For 11 crystals that contain aluminium, the table gives the mean nearest-neighbour distance and density. These are calculated values, obtained with PET-OMAD-S in UPET 0.3.1. The mean atomic mass is fixed by the composition, so it is given here without any calculation.

```
crystal            mean nearest-neighbour distance (Å)  density (g/cm³)  mean atomic mass (u)
Zr3Al (P6_3/mmc)                                2.9933              6.1                 75.16
Ti3Al (P6_3/mmc)                                2.7968              4.4                 42.65
GaAlSb2 (Ima2)                                  2.6506              4.9                 85.06
AlCuAg (C2/m)                                   2.6348              7.7                 66.13
AlIn4SbAs6 (C222)                               2.5759              5.2                 88.13
AlGaCu (Pmmm)                                   2.4914              5.6                 53.42
BaAlSiH (P3m1)                                  2.1416              3.9                 48.35
AlGaPN (Cm)                                     2.0532              3.9                 35.42
AlGa2SbN4 (Pm)                                  1.9447              5.7                 43.03
TaNbAl2O8 (P2)                                  1.8964              6.3                 37.98
YAl3O6 (C2/m)                                   1.8371              3.9                 26.58
```

Crystals with a higher mean atomic mass mostly have a larger mean nearest-neighbour distance as well. One exception: AlIn4SbAs6 has a higher mean atomic mass than Ti3Al (88.13 u against 42.65 u), while its mean nearest-neighbour distance is smaller (2.5759 Å against 2.7968 Å). Although Ti3Al and AlGa2SbN4 are nearly equal in mean atomic mass, at 42.65 u and 43.03 u, they differ clearly in mean nearest-neighbour distance, at 2.7968 Å and 1.9447 Å.